Films that contain bismuth and their computed band gap, ionisation energy and surface energy

For 7 films that contain bismuth, we calculated band gap, ionisation energy and surface energy with PBEsol as implemented in Quantum ESPRESSO, and the results are collected below.

| crystal | crystal structure | film | band gap (eV) | ionisation energy (eV) | surface energy (J/m²) |
|---|---|---|---|---|---|
| Bi2SO2(100) | I4/mmm | 7.6 Å | 1.65 | 4.99 | 0.58 |
| TaBiO4(110) | I4_1/amd | 5.3 Å | 3.14 | 7.50 | 0.58 |
| Ge2BiSbTe5(010) | Cm | 6.1 Å | 0.70 | 4.50 | 0.17 |
| Bi2SeO2(101) | I4/mmm | 3.7 Å | 1.69 | 5.14 | 0.43 |
| CaMg2Bi2(0001) | P-3m1 | 22.8 Å | 0.57 | 3.75 | 0.55 |
| Ba2Bi2Se3O2(010) | C2/m | 4.2 Å | 2.28 | 5.02 | 0.42 |
| BiS2(001) | C2/m | 13.2 Å | 1.03 | 4.91 | 0.21 |

If you compare crystals two at a time, the one with the larger band gap mostly also has the higher ionisation energy. The tendency does not hold for Ba2Bi2Se3O2(010) compared with Bi2SeO2(101). Although the band gap of Ba2Bi2Se3O2(010) is larger, at 2.28 eV against 1.69 eV, its ionisation energy of 5.02 eV is lower than the 5.14 eV of Bi2SeO2(101). The largest band gap in the table belongs to TaBiO4(110) (3.14 eV), the smallest to CaMg2Bi2(0001) (0.57 eV).